Band gaps computed for crystals that contain phosphorus

11 crystals that contain phosphorus were calculated with SCAN in VASP. The table gives their band gaps. Geometry relaxation was done separately, with PBEsol. The mean atomic mass is not a calculated result. It follows from the formula.

```
crystal     structure  band gap (eV)  mean atomic mass (u)
Hg3AsP          P-6m2           0.00                 141.5
In2SbP           P3m1           0.00                  95.6
TaNbP2           Pmm2           0.00                  84.0
Ga6Sb3As2P         Pm           0.00                  80.4
GaIn2P3          P3m1           0.88                  65.4
Ga4SbP3         P-43m           0.63                  61.7
GaInP2          P-4m2           1.31                  61.6
Al2AsP             Cm           1.75                  40.0
GaB3P4          P-43m           0.63                  28.3
SiP2O7         P6_3/m           6.74                  20.2
SiP2O7         P2_1/c           6.04                  20.2
```

Crystals with a higher mean atomic mass mostly have a smaller band gap. GaInP2 and GaB3P4 go against this: GaInP2 has the higher mean atomic mass (61.6 u against 28.3 u), yet its band gap is larger, 1.31 eV against 0.63 eV.